Calculated values of net spin moment per atom and density of states near the Fermi level follow for 11 films that contain cobalt. Method: PBE. Program: GPAW.

<table>
<tr><th>crystal</th><th>crystal structure</th><th>film</th><th>net moment per atom (μB)</th><th>DOS within 0.2 eV of the Fermi level (states/eV per atom)</th></tr>
<tr><td>Co3Ag(100)</td><td>I4/mmm</td><td>7.4 Å</td><td>1.309</td><td>1.1</td></tr>
<tr><td>TiCo2Pt(110)</td><td>–</td><td>8 Å, Pt at the surface</td><td>0.552</td><td>1.1</td></tr>
<tr><td>TiAlCo2(110)</td><td>–</td><td>8 Å, Al at the surface</td><td>0.231</td><td>0.7</td></tr>
<tr><td>Co2NiIr(100)</td><td>P2_1/m</td><td>10.3 Å</td><td>1.148</td><td>1.3</td></tr>
<tr><td>HfCoSi(110)</td><td>half-Heusler</td><td>8.2 Å</td><td>0.000</td><td>0.8</td></tr>
<tr><td>Co3NiB2(110)</td><td>Fmm2</td><td>7.2 Å</td><td>0.542</td><td>1.1</td></tr>
<tr><td>Co3Ir(0001)</td><td>P6_3/mmc</td><td>6.2 Å</td><td>1.355</td><td>1.3</td></tr>
<tr><td>CoNi3B2(110)</td><td>Fmm2</td><td>3.6 Å</td><td>0.263</td><td>0.9</td></tr>
<tr><td>Al3CoPt4(001)</td><td>–</td><td>10 Å, Co at the surface</td><td>0.290</td><td>0.6</td></tr>
<tr><td>Co3NiCu2(100)</td><td>C2/m</td><td>4.1 Å</td><td>1.010</td><td>1.3</td></tr>
<tr><td>CoCu2(110)</td><td>fluorite</td><td>9.8 Å</td><td>0.610</td><td>1.2</td></tr>
</table>

The trend is positive. Crystals whose density of states near the Fermi level is higher usually show a larger net spin moment per atom. The trend fails for HfCoSi(110) and Al3CoPt4(001). Of the two, HfCoSi(110) has the higher density of states near the Fermi level, at 0.8 states/eV per atom against 0.6 states/eV per atom. Yet its net spin moment per atom of 0.000 μB is smaller than the 0.290 μB of Al3CoPt4(001).